# Crystals that contain antimony, calculated mean nearest-neighbour distance, formation energy and density

Calculations with optB88-vdW in SIESTA gave the mean nearest-neighbour distance, formation energy and density of 9 crystals that contain antimony, which are listed here.

```json
[
  {"crystal": "Al5InSbN5", "structure": "P3m1", "mean nearest-neighbour distance (Å)": 2.0062, "formation energy (eV/atom)": -1.141, "density (g/cm³)": 4.259},
  {"crystal": "Sb2O3", "structure": "Pccn", "mean nearest-neighbour distance (Å)": 2.0814, "formation energy (eV/atom)": -1.431, "density (g/cm³)": 5.791},
  {"crystal": "K4Sb2O5", "structure": "Amm2", "mean nearest-neighbour distance (Å)": 2.2527, "formation energy (eV/atom)": -1.647, "density (g/cm³)": 3.440},
  {"crystal": "In7Sb3P4", "structure": "R3m", "mean nearest-neighbour distance (Å)": 2.6692, "formation energy (eV/atom)": -0.118, "density (g/cm³)": 4.941},
  {"crystal": "Na4Au2SbAs", "structure": "Amm2", "mean nearest-neighbour distance (Å)": 2.8285, "formation energy (eV/atom)": -0.498, "density (g/cm³)": 5.819},
  {"crystal": "Na2AuSb", "structure": "Cmcm", "mean nearest-neighbour distance (Å)": 2.9283, "formation energy (eV/atom)": -0.476, "density (g/cm³)": 5.868},
  {"crystal": "InSb", "structure": "Cmcm", "mean nearest-neighbour distance (Å)": 3.0238, "formation energy (eV/atom)": -0.019, "density (g/cm³)": 6.474},
  {"crystal": "SnSb", "structure": "I-4m2", "mean nearest-neighbour distance (Å)": 3.1675, "formation energy (eV/atom)": 0.032, "density (g/cm³)": 6.596},
  {"crystal": "InSb", "structure": "P4/mmm", "mean nearest-neighbour distance (Å)": 3.4005, "formation energy (eV/atom)": 0.087, "density (g/cm³)": 6.707}
]
```

At 3.4005 Å, the mean nearest-neighbour distance of InSb (P4/mmm) is the largest in the set. That of Al5InSbN5, 2.0062 Å, is the smallest. In most cases, a larger mean nearest-neighbour distance goes with a higher density. The tendency does not hold for K4Sb2O5 and Al5InSbN5. The mean nearest-neighbour distance of K4Sb2O5 is larger, 2.2527 Å against 2.0062 Å, but its density, 3.440 g/cm³, is lower than that of Al5InSbN5, 4.259 g/cm³.